Here are calculated lattice parameter a, minimum optical phonon frequency and maximum zone-centre phonon frequency without LO shift for 8 crystals of space group P3m1 that contain carbon. The calculations were done with PET-OMat-S in UPET.

| crystal | a (Å) | min. optical phonon at Γ (cm⁻¹) | max. phonon at Γ, no LO shift (cm⁻¹) |
|---|---|---|---|
| NbBC2 | 3.03 | -250 | 726.25 |
| TiRuCN | 2.90 | -78 | 685.31 |
| Ti5TaC4 | 3.09 | -51 | 665.73 |
| ZrSi2Ge2C | 3.19 | -27 | 687.77 |
| TiTa3C2 | 3.10 | 55 | 629.28 |
| ZrAl2W3C2 | 3.11 | 58 | 632.04 |
| NbWSi2C4 | 3.17 | 79 | 771.83 |
| Hf2CrCN2 | 3.20 | 87 | 631.14 |

I see a general tendency for a larger lattice parameter a to go with a higher minimum optical phonon frequency. One case against the trend: for ZrSi2Ge2C the lattice parameter a is 3.19 Å and the minimum optical phonon frequency is -27 cm⁻¹, for ZrAl2W3C2 the lattice parameter a is 3.11 Å and the minimum optical phonon frequency is 58 cm⁻¹. The larger lattice parameter a here comes with the lower minimum optical phonon frequency. Averaged over the 3 crystals that contain titanium, the lattice parameter a is 3.03 Å, against 3.14 Å for the rest. A word on reading the table: negative values are imaginary frequencies, and a structure that has one is not stable in this form.